## Table of band gap and mean nearest-neighbour distance for films that contain cadmium

This table collects the band gap and mean nearest-neighbour distance of 11 films that contain cadmium. The values come from PBEsol calculations carried out in GPAW.

| crystal | crystal structure | film | band gap (eV) | mean nearest-neighbour distance (Å) |
|---|---|---|---|---|
| ZnCdTe2(11-20) | P3m1 | 4.4 Å | 2.49 | 2.6012 |
| ZnCdTeSe(11-20) | P3m1 | 4.3 Å | 2.43 | 2.4674 |
| CdPbSe2(11-20) | R-3m | 4.2 Å | 1.56 | 2.6489 |
| MgCdSnO4(010) | – | 10 Å, Mg at the surface | 1.35 | 2.0501 |
| Zn3CdO4(11-20) | P3m1 | 6.6 Å | 1.11 | 1.9294 |
| Cd2TeSe(100) | P4/nmm | 8.3 Å | 0.85 | 2.6195 |
| Cd3Sn2(111) | – | 13 Å, Sn at the surface | 0.00 | 3.0748 |
| Zr5Ga9Cd6(100) | – | 10 Å, Cd at the surface | 0.00 | 2.7954 |
| Li2CdAg(100) | F-43m | 11.4 Å | 0.00 | 2.7360 |
| MnCdTe2(11-20) | P-3m1 | 6.2 Å | 0.00 | 2.7158 |
| CaCdSi4(11-20) | – | 8 Å, Cd at the surface | 0.00 | 2.6175 |

Cd3Sn2(111) shows the largest mean nearest-neighbour distance of the set, 3.0748 Å, and Zn3CdO4(11-20) the smallest, 1.9294 Å. The mean nearest-neighbour distance and the band gap broadly move in opposite directions across the table. ZnCdTe2(11-20) and Zn3CdO4(11-20) depart from this. ZnCdTe2(11-20) has the larger mean nearest-neighbour distance (2.6012 Å against 1.9294 Å), yet its band gap is larger (2.49 eV against 1.11 eV). The mean nearest-neighbour distance hardly separates ZnCdTe2(11-20) (2.6012 Å) from CaCdSi4(11-20) (2.6175 Å). Their band gaps, 2.49 eV and 0.00 eV, differ distinctly.